## Crystals that contain selenium, band gaps

Calculated values, BLYP in Quantum ESPRESSO: band gaps for 6 crystals that contain selenium, one row per crystal. Before these runs, the structures were relaxed with PBE. Mean atomic masses follow from the formulas alone.

```
crystal           mean atomic mass (u)  band gap (eV)
WSe3 (P4/nmm)                    105.2            0.0
Ge4Se3S (Pm-3m)                   69.9            0.0
AgBiSe2 (R-3m)                   118.7            0.2
Pb2TeSe (P4/mmm)                 155.2            0.3
Pb4Se3S (Pm-3m)                  137.2            0.5
Pb4TeSeS2 (R3m)                  137.4            0.7
```

I split the table: the 3 crystals that contain lead average 0.5 eV in band gap, the remaining ones 0.1 eV. Where the mean atomic mass is higher, the band gap is usually larger too. The rule is not strict. Pb2TeSe and Pb4Se3S do not fit the trend: mean atomic mass 155.2 u against 137.2 u, yet band gap 0.3 eV against 0.5 eV, so the band gap of Pb2TeSe is smaller.

BLYP tends to give band gaps smaller than the measured values.